Point defects in crystals that contain hafnium: distance to the site's neighbours and change in volume per atom

For 17 point defects in crystals that contain hafnium, the distance to the site's neighbours and change in volume per atom were calculated with PBE in CP2K, and the results are collected in the table.

| crystal | crystal structure | defect | mean distance to neighbours (Å) | change in volume (%) |
|---|---|---|---|---|
| HfGe2 | Cmcm | 12.5% Bi | 2.8983 | 7.662 |
| HfSn3S8 | R-3m | 12.5% Cl | 2.8306 | 3.623 |
| HfWO4 | Cmmm | 25% Sb, −1% biaxial strain in the (001) plane | 2.2694 | 2.818 |
| SrHfSb2Te2 | Pmm2 | P-doped, −0.75% biaxial strain in the (100) plane, cell of 24 atoms | 3.3942 | 1.323 |
| ZrHf2TiN4 | P2/m | 25% O | 2.3509 | 1.138 |
| HfTi3O8 | P2/m | 6.25% N | 2.0435 | 1.022 |
| ZrHf5N6 | P2/m | 8.33% C | 2.2574 | 0.654 |
| HfO2 | Pca2_1 | 12.5% Zr | 2.1771 | 0.589 |
| Hf2GeO6 | C222 | 4.17% N | 2.0217 | 0.577 |
| Hf4Co7Ge6 | Im-3m | 25% Zr | 2.8115 | 0.507 |
| Hf2S | P6_3/mmc | Cl-doped, cell of 24 atoms | 2.7209 | 0.237 |
| Zr3HfTi2N6 | Amm2 | 8.33% O | 2.3306 | 0.184 |
| Hf2GeSnO8 | Immm | Sc-doped, cell of 36 atoms | 2.1080 | 0.138 |
| Hf2TiC3 | P2/m | 12.5% Sc | 2.3318 | 0.046 |
| Hf2Ag | I4/mmm | 25% Sc | 3.0960 | 0.004 |
| HfTaPd2Si4 | Pm | 25% Pt, −1% biaxial strain in the (100) plane | 2.6011 | -0.001 |
| HfSiS | P4/nmm | Ti-doped, −1% biaxial strain in the (001) plane, cell of 24 atoms | 2.6745 | -0.593 |

No consistent pattern links the distance to the site's neighbours to the change in volume per atom in these data.